The table below covers 12 films with (001) faces. For each one it gives the minimum direct gap and ionisation energy as I computed them with r2SCAN+rVV10 in VASP 6.6.1. The structures were relaxed beforehand with r2SCAN, not with the method used for these values.

```
crystal        crystal structure             film  minimum direct gap (eV)  ionisation energy (eV)
NaReO4(001)               I4_1/a           11.5 Å                    3.808                     8.4
CaMoO4(001)               I4_1/a            8.5 Å                    3.754                     7.8
CsReO4(001)             I4_1/amd           14.7 Å                    4.529                     7.7
HfMoN2O2(001)               C2/m           13.0 Å                    1.575                     7.3
TiGeO4(001)               P2_1/c            9.8 Å                    2.403                     7.1
SiO2(001)                 rutile           12.1 Å                    3.293                     7.0
MgSiO3(001)                 C2/c            9.8 Å                    3.866                     6.5
AgCl(001)              rock salt           21.8 Å                    2.639                     5.7
Si(001)                  diamond  5.4 Å, H-capped                    2.261                     5.6
RuTe2(001)                  Pa-3           12.8 Å                    0.532                     5.1
KHgS(001)                   C2/m            7.1 Å                    1.599                     3.3
Sc2AlN3(001)              I4/mmm           19.6 Å                    0.507                     3.2
```

As a rough trend, the entries with a larger minimum direct gap also have a higher ionisation energy. It doesn't hold for every pair. For AgCl(001) I get a minimum direct gap of 2.639 eV and an ionisation energy of 5.7 eV, for HfMoN2O2(001) a minimum direct gap of 1.575 eV and an ionisation energy of 7.3 eV, so AgCl(001) has the larger minimum direct gap but its ionisation energy is lower. Likewise, CsReO4(001) has a larger minimum direct gap than NaReO4(001) (4.529 eV compared with 3.808 eV), and still its ionisation energy is lower, at 7.7 eV compared with 8.4 eV.